### Crystals that contain nitrogen compared by elastic constant C13, Young's modulus and formation energy

For 9 crystals that contain nitrogen we calculated elastic constant C13, Young's modulus and formation energy with PBE, using ABINIT, and collected the results in the table.

| crystal | C13 (GPa) | Young's modulus (GPa) | formation energy (eV/atom) |
|---|---|---|---|
| Al3P2N (P3m1) | 53 | 126.9 | −0.59 |
| MgGeN2 (P3m1) | 60 | 177.0 | −0.38 |
| Al2PN (P3m1) | 62 | 148.2 | −0.68 |
| GaN (wurtzite) | 81 | 258.1 | −0.47 |
| YScInN3 (P3m1) | 84 | 239.3 | −1.07 |
| ScInN2 (R-3m) | 88 | 252.4 | −0.77 |
| Al5GaN6 (P31m) | 93 | 294.2 | −1.25 |
| AlN (wurtzite) | 98 | 300.9 | −1.41 |
| ScAl2InN4 (P3m1) | 102 | 184.7 | −0.98 |

- Of all entries, ScAl2InN4 has the highest elastic constant C13 (102 GPa) and Al3P2N the lowest elastic constant C13 (53 GPa).
- Crystals with a higher formation energy mostly have a lower elastic constant C13.
- An exception appears with ScAl2InN4 (formation energy −0.98 eV/atom, elastic constant C13 102 GPa) and Al5GaN6 (formation energy −1.25 eV/atom, elastic constant C13 93 GPa): the crystal with the higher formation energy, ScAl2InN4, has the higher elastic constant C13.
- For the 3 crystals that contain indium, the mean elastic constant C13 is 91 GPa. For all other crystals it is 74 GPa.